Crystals of space group I4mm: formation energy and maximum atomic spin moment

We look at 7 crystals of space group I4mm. Their formation energy and maximum atomic spin moment were calculated with PBEsol. The code was GPAW 26.7.0.

| crystal | formation energy (eV/atom) | max. spin moment of an atom (μB) |
|---|---|---|
| Sr2Mn2ZnPb3 | 0.08 | 3.3 |
| NaNiAgF4 | -1.65 | 1.7 |
| CaMn2AsP | -0.68 | 1.5 |
| Zr2VCN2 | -1.27 | 0.4 |
| Fe8PbSbAs2 | 0.11 | 2.4 |
| CoNiMo | 0.05 | 0.8 |
| CsKMnF4 | -2.53 | 4.4 |

The highest formation energy in the table belongs to Fe8PbSbAs2. The lowest belongs to CsKMnF4. There is no clear link between formation energy and maximum atomic spin moment in these data. These results say nothing about whether each crystal can be made. Some of them exist only on paper.